Calculated formation energy and band gap of crystals that contain lead

We calculated the formation energy and band gap of 10 crystals that contain lead with PW91, using VASP, and collected the results in this table.

| crystal | formation energy (eV/atom) | band gap (eV) |
|---|---|---|
| Si6SnPb (R3m) | 0.24 | 0.0 |
| SiSn2Pb (P-4m2) | 0.22 | 0.0 |
| PbBi2Te4 (I-4m2) | -0.17 | 0.0 |
| CdPb5Te6 (C2/m) | -0.39 | 0.6 |
| CdPbSe2 (P4/mmm) | -0.50 | 0.0 |
| Cd2SnPb2S5 (R3m) | -0.51 | 0.7 |
| SnPbSe2 (P4/mmm) | -0.52 | 0.0 |
| MgPbSe2 (R-3m) | -0.90 | 0.8 |
| TiSnPb2O6 (Pmm2) | -1.92 | 1.9 |
| SnPbB2O6 (R-3) | -2.08 | 3.1 |

On the whole, a larger band gap goes along with a lower formation energy in this table. CdPb5Te6 and SnPbSe2 go against the trend. With 0.6 eV against 0.0 eV, CdPb5Te6 has the larger band gap, yet its formation energy of -0.39 eV/atom is higher than the -0.52 eV/atom of SnPbSe2. The highest formation energy in the table belongs to Si6SnPb, at 0.24 eV/atom, and the lowest formation energy belongs to SnPbB2O6, at -2.08 eV/atom.